Listed below are 15 crystals that contain cobalt together with their volume per atom and formation energy, as calculated in VASP at the PBE level. Bear in mind that the mean atomic mass is a property of the formula alone and not an output of the calculations. These results do not tell us which of the crystals can be made. Some of them exist only on paper.

| crystal | mean atomic mass (u) | volume per atom (Å³) | formation energy (eV/atom) |
|---|---|---|---|
| Fe2CoAg (Pmmm) | 69.62 | 13.3 | 0.232 |
| Fe3CoB4 (Pm) | 33.71 | 7.9 | -0.368 |
| CoNiSiGe (Pmc2_1) | 54.59 | 12.7 | -0.390 |
| Zr2CoP2 (P6_3/mmc) | 60.67 | 16.1 | -1.232 |
| ZnCoO2 (R-3m) | 39.08 | 9.9 | -0.920 |
| HoCo3BC3 (P6_3/m) | 48.57 | 10.3 | 0.179 |
| Zr2Co3Pd3 (P6_3/mmc) | 84.81 | 14.9 | -0.415 |
| Ti3Co3SiGe2 (P-62m) | 54.86 | 13.5 | -0.670 |
| V3Co2Ni2C7 (Cmcm) | 33.73 | 8.5 | 0.441 |
| Fe2Co7Pt (P3m1) | 71.93 | 11.7 | 0.068 |
| SrGa9Co2 (P6/mmm) | 69.42 | 17.8 | -0.322 |
| Co5Si2B2 (P6_3/mmc) | 41.38 | 10.4 | -0.134 |
| YVCo3B (P6/mmm) | 54.58 | 12.6 | -0.360 |
| CoCuC2 (Amm2) | 36.63 | 8.7 | 0.726 |
| Ca3Co2Pt2P4 (P-3m1) | 68.38 | 18.6 | -0.932 |

The volume per atom ranges from 7.9 Å³ for Fe3CoB4 up to 18.6 Å³ for Ca3Co2Pt2P4. As a general trend, a crystal with a higher mean atomic mass tends to have a larger volume per atom too.

Compare Fe2Co7Pt with Zr2CoP2. The mean atomic mass is 71.93 u for Fe2Co7Pt and 60.67 u for Zr2CoP2, so Fe2Co7Pt has the higher mean atomic mass, but its volume per atom is smaller: 11.7 Å³ against 16.1 Å³. Zr2Co3Pd3 also departs from the pattern when set against Ca3Co2Pt2P4: its mean atomic mass is higher (84.81 u against 68.38 u), yet its volume per atom is smaller (14.9 Å³ against 18.6 Å³). Compare Fe2CoAg and Ca3Co2Pt2P4: their mean atomic masses are almost equal, at 69.62 u and 68.38 u, whereas their volumes per atom differ markedly, at 13.3 Å³ and 18.6 Å³. The 3 crystals that contain carbon have a mean volume per atom of 9.2 Å³, the others a mean of 13.3 Å³.